**C-axis product of resistivity and mean free path, longitudinal speed of sound and lattice parameter c of crystals of the WC type**

Here 8 crystals of the WC type are set side by side by their c-axis product of resistivity and mean free path, longitudinal speed of sound and lattice parameter c. Every value was computed with PBE using VASP.

<table>
<tr><th>crystal</th><th>c-axis product of resistivity and mean free path (×10⁻¹⁶ Ω m²)</th><th>longitudinal speed of sound (km/s)</th><th>c (Å)</th></tr>
<tr><td>MoSb</td><td>14.4</td><td>5.1</td><td>3.6025</td></tr>
<tr><td>MoP</td><td>9.1</td><td>7.4</td><td>3.1945</td></tr>
<tr><td>WN</td><td>5.0</td><td>6.1</td><td>2.9144</td></tr>
<tr><td>CdAg</td><td>9.8</td><td>3.3</td><td>4.7893</td></tr>
<tr><td>NbN</td><td>80.9</td><td>8.6</td><td>2.8810</td></tr>
<tr><td>CoCu</td><td>9.5</td><td>5.3</td><td>4.2586</td></tr>
<tr><td>MoN</td><td>4.7</td><td>8.0</td><td>2.8518</td></tr>
<tr><td>NbP</td><td>32.9</td><td>7.2</td><td>3.3374</td></tr>
</table>

At one end of the range stands NbN, whose longitudinal speed of sound of 8.6 km/s is the highest here. At the other end is CdAg, with 3.3 km/s. Broadly speaking, a larger lattice parameter c goes hand in hand with a lower longitudinal speed of sound in this table. The comparison between MoP and WN breaks the pattern. The lattice parameter c is 3.1945 Å for MoP and 2.9144 Å for WN, but the longitudinal speed of sound of MoP, 7.4 km/s, is higher than the 6.1 km/s found for WN. Averaged over the 3 crystals that contain nitrogen, the longitudinal speed of sound comes to 7.6 km/s. The remaining crystals average 5.7 km/s. With a lattice parameter c of 2.9144 Å for WN and 2.8810 Å for NbN, the two crystals are nearly matched, but their longitudinal speed of sound is not, at 6.1 km/s and 8.6 km/s.